**Table of volume per atom, band gap and effective hole mass for crystals that contain sulfur**

Below are the volume per atom, band gap and effective hole mass of 15 crystals that contain sulfur. The values come from r2SCAN calculations done in VASP, not from measurement.

```
crystal             volume per atom (Å³)  band gap (eV)  hole mass (mₑ)
ZnH2SO5 (P-1)                        9.7           5.18             1.8
Na2SrSiS4 (P-42c)                   25.9           2.69             1.3
Mn2SeSO8 (Amm2)                     12.6           1.77             1.3
ZrPt2SnS8 (C2/m)                    21.9           0.72             0.9
ScInAu2S4 (P222_1)                  24.5           1.38             0.7
Zn5HgS6 (P3m1)                      20.5           1.40             0.6
Li2ScSbS4 (C2/m)                    19.1           1.32             0.6
Ba2GeTeSe2S (Pm)                    32.7           1.56             0.6
MnGaS2I (P2/m)                      24.9           0.90             0.5
ZnSn3S4 (P3m1)                      30.6           1.03             0.5
CdCu2GeS4 (P1)                      19.8           0.59             0.4
MgZn4Hg3S8 (R3m)                    22.2           1.25             0.4
HfTiS4 (P-4m2)                      19.3           0.52             0.3
Sc2ZrS2N2 (P-6m2)                   17.0           0.93             0.3
Zn2Hg2SeS3 (R3m)                    23.5           0.57             0.2
```

In most cases, the crystal with the larger effective hole mass also has the larger band gap. Against the tendency, the band gap of ZrPt2SnS8 is smaller than that of MgZn4Hg3S8 (0.72 eV against 1.25 eV), even though ZrPt2SnS8 has the larger effective hole mass (0.9 mₑ against 0.4 mₑ). Likewise, ScInAu2S4 has a larger effective hole mass than Ba2GeTeSe2S, at 0.7 mₑ compared with 0.6 mₑ, and still its band gap is smaller, with 1.38 eV for ScInAu2S4 against 1.56 eV for Ba2GeTeSe2S. At the top of the range in effective hole mass sits ZnH2SO5 with 1.8 mₑ, and at the bottom Zn2Hg2SeS3 with 0.2 mₑ.